**Listing of Poisson's ratio, maximum zone-centre phonon frequency without LO shift, volume per atom and Debye temperature for crystals of four elements**

Below are 17 crystals of four elements with their Poisson's ratio, maximum zone-centre phonon frequency without LO shift, volume per atom and Debye temperature, each calculated in the unnamed code using r2SCAN.

```
crystal             Poisson's ratio  max. phonon at Γ, no LO shift (cm⁻¹)  volume per atom (Å³)  elastic Debye temperature (K)
In2CuAsSe2 (I-4m2)             0.32                                221.19                  25.9                         235.66
CdHgTeS (P-4m2)                0.39                                245.84                  30.3                         146.50
TaVRuW (F-43m)                 0.32                                282.70                  15.0                         374.89
TiTaRuW (F-43m)                0.35                                290.91                  15.5                         320.38
In4SbAsP2 (Amm2)               0.29                                300.17                  28.7                         253.16
GaIn3SbP3 (R3m)                0.28                                312.71                  26.4                         290.44
MgCd5Se3S3 (P3m1)              0.36                                366.45                  26.6                         208.64
TiMoSi2Ge2 (F222)              0.21                                375.01                  14.6                         552.76
Al3NiPtIr (P4mm)               0.33                                407.02                  13.2                         379.07
Rb2CuAuO2 (C2/m)               0.34                                609.19                  25.5                         140.17
Zr2HfNbN4 (P-6m2)              0.26                                653.04                  11.6                         614.82
ZrTaNb2N4 (P-6m2)              0.24                                656.68                  10.9                         666.66
Hf2TaNbC4 (P4/mmm)             0.20                                657.46                  11.8                         614.17
Sc2AlBiO6 (R3)                 0.32                                661.03                  11.9                         504.41
AlGa2InO6 (P-3m1)              0.33                                703.83                  10.6                         561.40
Ga2InCuO4 (P-6m2)              0.30                                729.58                  11.8                         483.21
MgZnSn4O10 (Amm2)              0.32                                752.63                  13.0                         464.60
```

Crystals with a higher Debye temperature tend to have a smaller volume per atom. Exceptions exist, among them In4SbAsP2 and Rb2CuAuO2. The Debye temperature of In4SbAsP2 is higher (253.16 K versus 140.17 K), while its volume per atom is larger (28.7 Å³ versus 25.5 Å³). The Debye temperature ranges from 140.17 K for Rb2CuAuO2 to 666.66 K for ZrTaNb2N4. Of the crystals listed, 3 contain niobium. Their mean Debye temperature is 631.88 K, that of the others 351.09 K.